This table contains calculated values of layer spacing and mean nearest-neighbour distance for 12 sheets that contain molybdenum. The calculations used SevenNet-0+D3(BJ) and were carried out in SevenNet 0.13.0.

| crystal | form | layer spacing (Å) | mean nearest-neighbour distance (Å) |
|---|---|---|---|
| WMoS4 | 3 layers | 5.95 | 2.4060 |
| W2MoSeS5 | 2 layers | 6.04 | 2.4168 |
| WMoSeS3 | 2 layers | 6.06 | 2.4234 |
| MoSeS | 3 layers | 6.12 | 2.4518 |
| Mo2Se3S | 2 layers | 6.20 | 2.4709 |
| Mo4Se5S3 | 2 layers | 6.26 | 2.4536 |
| MoTeS | 3 layers | 6.35 | 2.5117 |
| MoS2 | turned 180°, S over S | 6.35 | 2.4043 |
| MoSe2 | 2 layers | 6.38 | 2.5333 |
| WMoSe4 | 4 layers | 6.41 | 2.5320 |
| Mo2TeSeS2 | 2 layers | 6.58 | 2.4737 |
| MoTeSe | 2 layers | 6.75 | 2.6040 |

- In general, where the layer spacing is larger, the mean nearest-neighbour distance is larger too.
- MoS2 and MoSeS deviate from this tendency. MoS2 has the larger layer spacing of the two (6.35 Å against 6.12 Å), yet its mean nearest-neighbour distance is smaller than that of MoSeS (2.4043 Å against 2.4518 Å).
- Mean layer spacing: 6.56 Å for the 3 crystals that contain tellurium, 6.20 Å for the remaining crystals.
- Layer spacing ranges from 5.95 Å for WMoS4 to 6.75 Å for MoTeSe.